**Crystals of space group Cm that contain phosphorus compared by volume per atom, bulk modulus and transverse speed of sound**

Below are the volume per atom, bulk modulus and transverse speed of sound of 8 crystals of space group Cm that contain phosphorus. The values are results of PET-MAD-S 1.6 calculations carried out with UPET.

```
crystal        volume per atom (Å³)  bulk modulus (GPa)  transverse speed of sound (km/s)
MoAsP                          16.0              135.96                             3.656
WMoSbP3                        16.5              149.33                             3.651
Al6As3P2N                      19.6               82.43                             3.840
Al3GaBi2SbP                    28.1               52.64                             2.386
Al5In2SbAsP5                   23.4               67.94                             3.206
AlGa5As3P3                     21.5               71.52                             3.144
Al6Sb3As2P                     25.7               59.55                             2.947
Al3Ga2InAs3P3                  22.4               69.84                             3.161
```

The largest volume per atom in the table is that of Al3GaBi2SbP, 28.1 Å³, and the smallest is that of MoAsP, 16.0 Å³. The volume per atom and the bulk modulus tend to change in opposite directions: crystals with a larger volume per atom mostly have a lower bulk modulus. WMoSbP3 has a larger volume per atom than MoAsP (16.5 Å³ against 16.0 Å³), but its bulk modulus is higher (149.33 GPa against 135.96 GPa). The 3 crystals that contain gallium have a mean volume per atom of 24.0 Å³. For the others, the mean is 20.2 Å³.